For 7 crystals that contain oxygen, we calculated effective electron mass and band gap with PBEsol+D3, using SIESTA 5.4.2. The results are given in the following table. Before these calculations, all structures were relaxed with PBE. The mean atomic mass requires no calculation of the crystal. It is obtained from the formula alone.

| crystal | electron mass (mₑ) | band gap (eV) | mean atomic mass (u) |
|---|---|---|---|
| MgIn4CdO8 (F-43m) | 0.2 | 1.196 | 51.71 |
| SnO2 (Pa-3) | 0.1 | 0.449 | 50.24 |
| MgGa4CdO8 (F-43m) | 0.2 | 2.064 | 38.83 |
| Mg2ZnCdO4 (P3m1) | 0.2 | 0.721 | 36.30 |
| Zn4SiGeO8 (I-4) | 0.3 | 2.224 | 35.02 |
| Mg4Zn3O7 (R3m) | 0.3 | 2.259 | 28.95 |
| MgAl4CdO8 (F-43m) | 0.3 | 3.427 | 26.62 |

Of all entries, SnO2 shows the smallest band gap, 0.449 eV, and MgAl4CdO8 the largest, 3.427 eV. The band gap and the effective electron mass tend to rise together: a larger band gap usually comes with a larger effective electron mass.

Measured band gaps are usually larger than those calculated with PBEsol+D3. Calculations of this kind do not show whether all of these crystals can be made, and some of them exist only on paper.